Below are 10 crystals of the CsCl type with their degree of spin polarisation near the Fermi level and Fermi velocity. The values come from calculations with PBEsol, run in Quantum ESPRESSO.

```
crystal  degree of spin polarisation (%)  mean Fermi velocity (×10⁵ m/s)
CoPd                               88.18                           2.394
MnAl                               82.19                           2.644
MnCo                               82.12                           2.756
LiMn                               71.62                           2.408
FeMo                               46.41                           3.784
MnFe                               45.20                           3.319
CoW                                39.16                           2.766
HfV                                12.77                           3.133
NbCo                                8.95                           3.036
RuRe                                6.18                           3.914
```

The degree of spin polarisation near the Fermi level and the Fermi velocity tend to move in opposite directions. A higher degree of spin polarisation near the Fermi level mostly goes with a lower Fermi velocity. FeMo is an exception. Its degree of spin polarisation near the Fermi level is higher than that of NbCo (46.41 % against 8.95 %). But its Fermi velocity is higher: 3.784 ×10⁵ m/s against 3.036 ×10⁵ m/s. Among the crystals, 4 contain manganese. On average, their degree of spin polarisation near the Fermi level is 70.28 %. The remaining crystals average 33.61 %.